Copper vacancies: maximum shift of a host atom and outward shift of the neighbours

Listed below are 9 copper vacancies together with their maximum shift of a host atom and outward shift of the neighbours, as obtained from calculations with PBE in GPAW 26.7.0.

| crystal | crystal structure | defect | max. shift of a host atom (Å) | mean outward shift of neighbours (Å) |
|---|---|---|---|---|
| Cu | fcc | Cu vacancy, cell of 26 atoms | 0.03 | -0.03 |
| ZnCu3 | P-6m2 | Cu vacancy (next to 9 Cu and 3 Zn), cell of 35 atoms | 0.03 | -0.02 |
| MgCu2 | cubic Laves | Cu vacancy, cell of 23 atoms | 0.05 | -0.05 |
| ZrCuSiAs | P4/nmm | Cu vacancy, cell of 31 atoms | 0.07 | -0.05 |
| ZnBe4Cu | F-43m | Cu vacancy, cell of 47 atoms | 0.08 | -0.01 |
| Cu2ZnSnSe4 | I-4 | Cu vacancy (site 2 of 2), cell of 31 atoms | 0.08 | -0.08 |
| MgZrCu2C2 | P4/mmm | Cu vacancy, cell of 23 atoms | 0.09 | 0.01 |
| BaGa4Cu3 | P4/mmm | Cu vacancy (8-fold site), cell of 31 atoms | 0.11 | -0.11 |
| CaCuF4 | I4/mcm | Cu vacancy, cell of 23 atoms | 0.31 | 0.30 |

Of all crystals listed, the Cu vacancy in CaCuF4 shows the largest outward shift of the neighbours (0.30 Å). At the other end of the range stands the Cu vacancy in BaGa4Cu3, with -0.11 Å. For the crystals considered here, the maximum shift of a host atom and the outward shift of the neighbours vary largely independently of each other.